# Table of band gap and effective hole mass, crystals of space group Cm that contain phosphorus

For 7 crystals of space group Cm that contain phosphorus, band gap and effective hole mass were computed. The method was PBE+D3(BJ), and the program was SIESTA 5.4.2. The table shows the results. These calculations start from structures relaxed with another method, PBEsol. The mean atomic mass follows directly from the formula. It was not calculated. The band gaps here come from PBE+D3(BJ). Such band gaps are usually smaller than measured ones.

| crystal | band gap (eV) | mean atomic mass (u) | hole mass (mₑ) |
|---|---|---|---|
| Ga3SbAsP | 0.5 | 73 | 0.099 |
| GaIn4AsP4 | 0.6 | 73 | 0.133 |
| B3SbAsP | 0.7 | 43 | 0.257 |
| Al2In3P5 | 1.2 | 55 | 0.265 |
| Al2Ga3P5 | 1.5 | 42 | 0.265 |
| Al2GaIn2P5 | 1.2 | 51 | 0.267 |
| B5P4N | 0.8 | 19 | 0.299 |

B5P4N has the largest effective hole mass in the table, 0.299 mₑ. The smallest effective hole mass belongs to Ga3SbAsP, with 0.099 mₑ. Sorted by effective hole mass, the crystals show a mostly falling mean atomic mass. A crystal with a larger effective hole mass usually has a lower mean atomic mass. Al2In3P5 does not follow this. Its effective hole mass is larger than that of B3SbAsP, 0.265 mₑ against 0.257 mₑ. Yet its mean atomic mass is higher: 55 u against 43 u. The mean effective hole mass is 0.163 mₑ for the 3 crystals that contain arsenic. It is 0.274 mₑ for the rest.